# The change in volume per atom and distance to the site's neighbours of point defects in crystals that contain chlorine

This table lists the change in volume per atom and distance to the site's neighbours of 14 point defects in crystals that contain chlorine. All values were calculated with r2SCAN+rVV10 in the unnamed code.

\begin{tabular}{lrrrr}
\hline
crystal & crystal structure & defect & change in volume (\%) & mean distance to neighbours (Å) \\
\hline
Rb3Cr2Cl9 & P6\_3/mmc & W-doped, cell of 28 atoms & 0.60 & 2.43 \\
NiIClO8 & R3 & N-doped, cell of 33 atoms & 0.33 & 1.49 \\
K2PdCl4 & P4/mmm & Na-doped, cell of 28 atoms & -2.12 & 3.06 \\
InCl & Cmcm & 25\% Cd & -7.35 & 2.96 \\
La5Pb3Cl & P6\_3/mcm & Si-doped, cell of 36 atoms & -1.16 & 3.58 \\
Cu3TeS3Cl & Cm & Se-doped, +0.5\% biaxial strain in the (11-20) plane, cell of 32 atoms & 0.12 & 2.36 \\
SrCl2 & fluorite & Na-doped, cell of 48 atoms & -0.42 & 3.01 \\
Hg3Bi2S2Cl8 & C2/m & 25\% Pb & -0.32 & 2.83 \\
K2BrClO6 & R3m & Se-doped, cell of 40 atoms & 0.41 & 1.66 \\
Sn2AsPCl2 & Pm & 12.5\% S & 0.26 & 2.54 \\
CrCl3 & R-3 & Mn-doped, cell of 32 atoms & 0.43 & 2.38 \\
LiCl & Immm & Se-doped, +1.5\% biaxial strain in the (110) plane, cell of 54 atoms & 0.00 & 2.64 \\
Cs2SnCl6 & Fm-3m & Sc-doped, cell of 36 atoms & -0.44 & 2.48 \\
CuHClF & R3m & Zn-doped, −1\% biaxial strain in the (0001) plane, cell of 32 atoms & 0.05 & 2.61 \\
\hline
\end{tabular}

Which crystal has the largest change in volume per atom? It is W-doped Rb3Cr2Cl9, at 0.60 %. The smallest belongs to InCl with 25% Cd, at -7.35 %. The change in volume per atom and the distance to the site's neighbours tend to move in opposite directions in this table. A crystal with a larger change in volume per atom will most often have a smaller distance to the site's neighbours. A few may break the pattern. The trend does not hold for every pair. Compare W-doped Rb3Cr2Cl9 with N-doped NiIClO8. The change in volume per atom of W-doped Rb3Cr2Cl9 is 0.60 %, that of N-doped NiIClO8 is 0.33 %. But the distance to the site's neighbours of W-doped Rb3Cr2Cl9 is larger, at 2.43 Å against 1.49 Å.